# Crystals of two elements compared by Drude plasma energy and product of resistivity and mean free path

FLEUR calculations with PW91 gave the Drude plasma energy and product of resistivity and mean free path of the 14 crystals of two elements in the table. All crystal structures had been relaxed with PBEsol before these calculations. The mean atomic mass is given by the formula rather than calculated.

<table>
<tr><th>crystal</th><th>structure</th><th>Drude plasma energy (eV)</th><th>mean atomic mass (u)</th><th>resistivity × mean free path (×10⁻¹⁶ Ω m²)</th></tr>
<tr><td>TaV</td><td>CsCl type</td><td>8.396</td><td>115.95</td><td>3.8</td></tr>
<tr><td>ReW</td><td>CsCl type</td><td>8.760</td><td>185.03</td><td>4.8</td></tr>
<tr><td>AlRu</td><td>CsCl type</td><td>7.841</td><td>64.03</td><td>5.6</td></tr>
<tr><td>TiN</td><td>rock salt</td><td>7.842</td><td>30.94</td><td>6.0</td></tr>
<tr><td>NbMo</td><td>CsCl type</td><td>8.574</td><td>94.43</td><td>6.1</td></tr>
<tr><td>HfN</td><td>rock salt</td><td>9.290</td><td>96.25</td><td>6.5</td></tr>
<tr><td>VH2</td><td>fluorite</td><td>5.139</td><td>17.65</td><td>7.0</td></tr>
<tr><td>FeAg</td><td>P4/mmm</td><td>6.723</td><td>81.86</td><td>7.6</td></tr>
<tr><td>AlCu</td><td>P4/mmm</td><td>8.107</td><td>45.26</td><td>8.1</td></tr>
<tr><td>YZn</td><td>CsCl type</td><td>4.149</td><td>77.14</td><td>10.2</td></tr>
<tr><td>YAu</td><td>CsCl type</td><td>5.364</td><td>142.94</td><td>11.9</td></tr>
<tr><td>LuH2</td><td>fluorite</td><td>5.122</td><td>59.00</td><td>13.7</td></tr>
<tr><td>TiRu</td><td>CsCl type</td><td>5.010</td><td>74.47</td><td>14.2</td></tr>
<tr><td>LaH2</td><td>fluorite</td><td>3.931</td><td>46.98</td><td>16.8</td></tr>
</table>

The product of resistivity and mean free path is largest for LaH2 (16.8 ×10⁻¹⁶ Ω m²) and smallest for TaV (3.8 ×10⁻¹⁶ Ω m²). On the whole, the product of resistivity and mean free path is smaller for crystals whose Drude plasma energy is higher. Not every pair fits. Although the Drude plasma energy of HfN is higher than that of TaV (9.290 eV, 8.396 eV), its product of resistivity and mean free path, 6.5 ×10⁻¹⁶ Ω m², is larger than the 3.8 ×10⁻¹⁶ Ω m² of TaV. Mean product of resistivity and mean free path: 12.5 ×10⁻¹⁶ Ω m² for the 3 crystals that contain hydrogen, 7.7 ×10⁻¹⁶ Ω m² for the remaining ones.